Below are the maximum atomic spin moment and maximum gap near the Fermi level of 11 point defects in crystals that contain selenium, each calculated with r2SCAN+rVV10 using VASP. All calculations start from structures relaxed with PBE+D3(BJ).

| crystal | crystal structure | defect | max. spin moment of an atom (μB) | max. gap near the Fermi level (eV) |
|---|---|---|---|---|
| AlPSe2S2 | P-4 | P vacancy, cell of 23 atoms | 0.13 | 1.436 |
| SbSeI | Pnma | Se-on-I antisite, cell of 24 atoms | 0.31 | 1.196 |
| Bi2Se3 | Pnma | 6.25% Cr | 3.15 | 0.837 |
| WMoSe4 | P-6m2 | Bi-doped, cell of 24 atoms | 0.12 | 0.705 |
| Sn3SeS5 | P3m1 | As-doped, cell of 36 atoms | 0.26 | 0.680 |
| Sn4SeS7 | Pm | 7.14% P | 0.24 | 0.646 |
| MoSe2 | P6_3/mmc | Bi-doped, cell of 24 atoms | 0.17 | 0.587 |
| WMoSeS3 | P3m1 | 8.33% Bi | 0.23 | 0.579 |
| WSe2 | P6_3/mmc | In-doped, cell of 24 atoms | 0.09 | 0.388 |
| ZrSn2Se2S4 | P3m1 | Sn interstitial, cell of 37 atoms | 0.00 | 0.377 |
| Al4TeSeS2 | P3m1 | I-doped, +1.5% biaxial strain in the (0001) plane, cell of 32 atoms | 0.06 | 0.348 |

I see a tendency for a larger maximum atomic spin moment to go with a larger maximum gap near the Fermi level. It is not without exceptions. As-doped Sn3SeS5 and the P vacancy in AlPSe2S2 do not fit the tendency. With 0.26 μB against 0.13 μB, As-doped Sn3SeS5 has the larger maximum atomic spin moment, while its maximum gap near the Fermi level of 0.680 eV is smaller than the 1.436 eV of the P vacancy in AlPSe2S2. The largest maximum atomic spin moment in the table belongs to Bi2Se3 with 6.25% Cr, at 3.15 μB, and the smallest to the Sn interstitial in ZrSn2Se2S4, at 0.00 μB.